### Mean nearest-neighbour distance, density of states near the Fermi level and density calculated for crystals of three elements

Listed below are 11 crystals of three elements together with their mean nearest-neighbour distance, density of states near the Fermi level and density. Each value comes from a calculation with r2SCAN+D3(BJ) in VASP 6.6.1.

| crystal | structure | mean nearest-neighbour distance (Å) | DOS within 0.2 eV of the Fermi level (states/eV per atom) | density (g/cm³) |
|---|---|---|---|---|
| Mg2ZnAs2 | I4/mmm | 2.4445 | 0.074 | 3.87 |
| Si2GeC | P3m1 | 2.0312 | 0.181 | 3.90 |
| SiAs2C | Pmn2_1 | 1.9728 | 0.051 | 4.66 |
| AlBSb2 | R3m | 2.3883 | 0.020 | 4.97 |
| Sc2GeTe4 | R-3m | 2.7999 | 0.740 | 5.17 |
| WSnS4 | Cm | 2.4405 | 0.254 | 5.73 |
| Ti2PTe2 | R-3m | 2.5914 | 0.408 | 5.82 |
| TaPtS4 | P2/m | 2.4219 | 0.530 | 7.03 |
| PtSnTe4 | P3m1 | 2.8240 | 0.325 | 8.00 |
| TaTlSe4 | P-6m2 | 2.7062 | 0.804 | 8.02 |
| ReMoTe4 | Cm | 2.6861 | 0.383 | 8.53 |

The highest density of states near the Fermi level in the table belongs to TaTlSe4 (0.804 states/eV per atom), and the lowest belongs to AlBSb2 (0.020 states/eV per atom). The density of states near the Fermi level and the density mostly move in the same direction. A crystal with a higher density of states near the Fermi level usually also has a higher density. Compare Sc2GeTe4 and PtSnTe4: the density of states near the Fermi level is higher for Sc2GeTe4 (0.740 states/eV per atom as opposed to 0.325 states/eV per atom), yet the density of Sc2GeTe4 is lower, at 5.17 g/cm³ against 8.00 g/cm³.